This table holds 13 films with (11-20) faces. The ionisation energy, surface energy and mean nearest-neighbour distance shown for each were calculated with PBE in GPAW.

| crystal | crystal structure | film | ionisation energy (eV) | surface energy (J/m²) | mean nearest-neighbour distance (Å) |
|---|---|---|---|---|---|
| GaIn2As3(11-20) | P3m1 | 10.7 Å | 4.88 | 0.45 | 2.5704 |
| Ga3As2P(11-20) | P3m1 | 5.9 Å | 5.16 | 0.64 | 2.4349 |
| BaPbSeS(11-20) | R3m | 4.5 Å | 4.33 | 0.28 | 2.7911 |
| SnPbTe3(11-20) | R3m | 6.5 Å | 4.74 | 0.22 | 2.8847 |
| CdSnTe2(11-20) | R-3m | 4.5 Å | 4.93 | 0.10 | 2.8456 |
| ZnCdSeS(11-20) | P3m1 | 6.1 Å | 5.93 | 0.23 | 2.4063 |
| HgCdTe2(11-20) | R3m | 4.7 Å | 5.24 | 0.12 | 2.7809 |
| GaCuSeS(11-20) | P3m1 | 3.9 Å | 5.35 | 0.13 | 2.3014 |
| ZnCd2S3(11-20) | P3m1 | 8.1 Å | 6.04 | 0.32 | 2.4055 |
| InAuTe2(11-20) | R3m | 9.3 Å | 5.04 | 0.13 | 2.7359 |
| CdSnTe3(11-20) | R3m | 6.5 Å | 5.06 | 0.20 | 2.7964 |
| Al2AsP(11-20) | P3m1 | 5.9 Å | 5.56 | 0.76 | 2.3778 |
| Li2ZnSi3(11-20) | P3m1 | 4.1 Å | 3.74 | 0.73 | 2.4358 |

The highest ionisation energy in the table belongs to ZnCd2S3(11-20) (6.04 eV), the lowest to Li2ZnSi3(11-20) (3.74 eV). On the whole, mean nearest-neighbour distance falls as ionisation energy rises in this table, though not in every case. Compare CdSnTe3(11-20) with Li2ZnSi3(11-20): with ionisation energy values of 5.06 eV and 3.74 eV, the ionisation energy of CdSnTe3(11-20) is higher. Its mean nearest-neighbour distance, however, is larger, at 2.7964 Å against 2.4358 Å. I split the table into the 5 crystals that contain cadmium and the remaining ones. Their mean ionisation energies are 5.44 eV and 4.85 eV.